The maximum atomic spin moments of crystals that contain manganese

Below you will find 9 crystals that contain manganese. Their maximum atomic spin moments were calculated with PW91, and SIESTA 5.4.2 was the program used. One detail to keep in mind is that the crystal structures were relaxed with LDA before these calculations were made. The column with the mean atomic mass is worked out from the formula and is not an output of the calculations.

```
crystal           structure  mean atomic mass (u)  max. spin moment of an atom (μB)
MnAu              CsCl type                   126                             3.732
Mn3FePt12            P4/mmm                   160                             3.721
MnPd              CsCl type                    81                             3.695
MnPt              CsCl type                   125                             3.583
MnZn              CsCl type                    60                             3.104
Mn3FeNi12            P4/mmm                    58                             3.012
CaMnO3                 Pnma                    29                             2.646
CaMnO3             P6_3/mmc                    29                             2.611
CaMnO3     cubic perovskite                    29                             2.560
```

As a general pattern, the maximum atomic spin moment tends to be larger where the mean atomic mass is higher. Some crystals may not follow it. Exceptions do occur, such as Mn3FePt12 compared with MnAu. With 160 u against 126 u, Mn3FePt12 has the higher mean atomic mass, but its maximum atomic spin moment (3.721 μB) is smaller than that of MnAu (3.732 μB).